**Crystals of space group P4_2/nmc: band gap, mean nearest-neighbour distance and density**

Values: band gap, mean nearest-neighbour distance and density of 7 crystals of space group P4_2/nmc, obtained from PBE calculations run in GPAW. No calculation is needed for the mean atomic mass: the formula gives it.

| crystal | mean atomic mass (u) | band gap (eV) | mean nearest-neighbour distance (Å) | density (g/cm³) |
|---|---|---|---|---|
| GaInBi2 | 150.63 | 0.000 | 3.10 | 8.6 |
| SnO2 | 50.24 | 0.858 | 2.04 | 7.1 |
| ZrO2 | 41.07 | 4.055 | 2.07 | 6.0 |
| ZrSe2 | 83.06 | 0.463 | 2.70 | 5.7 |
| Zn3P2 | 51.62 | 0.301 | 2.37 | 4.6 |
| TiO2 | 26.62 | 2.528 | 1.90 | 4.3 |
| ZrS2 | 51.78 | 0.818 | 2.55 | 4.1 |

In most pairs of crystals, the one with the higher mean atomic mass has the smaller band gap. Compare ZrO2 and TiO2: the mean atomic mass is 41.07 u against 26.62 u, so higher for ZrO2, but the band gap of ZrO2, 4.055 eV, is larger than the 2.528 eV of TiO2. In the series ZrO2 4.055 eV, ZrS2 0.818 eV, ZrSe2 0.463 eV, one element moves down its group and the band gap falls at each step. Averaged over the 3 crystals that contain oxygen, the band gap is 2.480 eV, against 0.395 eV for the remainder. Of all entries, ZrO2 has the largest band gap, at 4.055 eV, while GaInBi2 has the smallest, at 0.000 eV.

PBE usually gives volumes slightly larger than measured, and so densities slightly too low.